# Results for crystals that contain gallium: maximum zone-centre phonon frequency without LO shift and Grüneisen parameter

For 16 crystals that contain gallium, the maximum zone-centre phonon frequency without LO shift and Grüneisen parameter were calculated with PET-OMAD-S using UPET. The results are given in the table below. The mean atomic mass was not calculated but followed directly from the formula of each crystal.

\begin{tabular}{lrrrr}
\hline
crystal & structure & max. phonon at Γ, no LO shift (cm⁻¹) & Grüneisen parameter at 300 K & mean atomic mass (u) \\
\hline
ScGaAsP & R3m & 336.2 & 0.30 & 55.1 \\
Al2GaSb3 & P3m1 & 321.6 & 0.45 & 81.5 \\
Al2GaAsP2 & I-4m2 & 430.5 & 0.49 & 43.4 \\
GaAlSb2 & I-42d & 314.6 & 0.61 & 85.1 \\
AlGa2AsP2 & I-4m2 & 427.0 & 0.61 & 50.5 \\
Ga3AsP2 & P3m1 & 358.1 & 0.62 & 57.7 \\
GaIn2AsP2 & I-4m2 & 323.8 & 0.63 & 72.7 \\
Ga2BiP & I-42d & 339.3 & 0.73 & 94.8 \\
GaP & P4\_2/mnm & 382.7 & 0.93 & 50.3 \\
GaCuS2 & I-42d & 351.1 & 0.94 & 49.3 \\
Ga3P2N & P3m1 & 557.3 & 0.95 & 47.5 \\
LiGaTe2 & I-42d & 325.4 & 1.05 & 83.0 \\
Ga2Se3 & R-3c & 217.8 & 1.56 & 75.3 \\
GaAlN2 & R-3m & 665.5 & 1.81 & 31.2 \\
Sc2GaInN4 & R-3m & 643.4 & 1.88 & 41.3 \\
ScGaPd2 & Heusler & 234.0 & 2.58 & 81.9 \\
\hline
\end{tabular}

A comparison of the mean atomic mass with the Grüneisen parameter revealed no systematic connection for these crystals. The mean Grüneisen parameter was 1.59 among the 3 crystals that contain scandium and 0.88 among those that did not.